# Debye temperature, Young's modulus, bulk modulus and formation energy of crystals of space group I4/mmm

The table below lists the Debye temperature, Young's modulus, bulk modulus and formation energy of 12 crystals of space group I4/mmm, as calculated with r2SCAN in the unnamed plane-wave code.

| crystal | elastic Debye temperature (K) | Young's modulus (GPa) | bulk modulus (GPa) | formation energy (eV/atom) |
|---|---|---|---|---|
| Ba3Zr2O7 | 447.1 | 179.2 | 130.33 | -3.4759 |
| HfTi2CN2 | 733.5 | 475.5 | 269.43 | -1.6112 |
| Zr3RuN4 | 564.6 | 298.1 | 266.32 | -1.3523 |
| Sc3In2N5 | 675.8 | 326.3 | 200.69 | -1.2427 |
| TiCo2Si2 | 598.5 | 263.6 | 195.74 | -0.5592 |
| ZrPt8 | 280.2 | 230.1 | 253.51 | -0.5457 |
| NbGe2 | 507.4 | 293.3 | 151.11 | -0.2458 |
| TiMo2 | 436.4 | 237.9 | 202.96 | -0.1541 |
| V7Co | 433.7 | 168.7 | 207.05 | -0.0738 |
| CuAgSn | 179.6 | 48.3 | 77.17 | 0.0964 |
| Ru8W | 502.5 | 447.0 | 331.22 | 0.1005 |
| CoGe2 | 294.1 | 99.2 | 132.24 | 0.3740 |

For most pairs of crystals in the table, the one whose Young's modulus is higher also has the higher Debye temperature. The tendency does not hold for Ru8W and TiCo2Si2. Here the crystal with the higher Young's modulus is Ru8W (447.0 GPa against 263.6 GPa), but the Debye temperature of Ru8W (502.5 K) is lower than that of TiCo2Si2 (598.5 K). The highest Debye temperature in this set belongs to HfTi2CN2 (733.5 K), and the lowest Debye temperature belongs to CuAgSn (179.6 K). A mean Debye temperature of 658.0 K is found for the 3 crystals that contain nitrogen, and one of 408.8 K for the remaining crystals.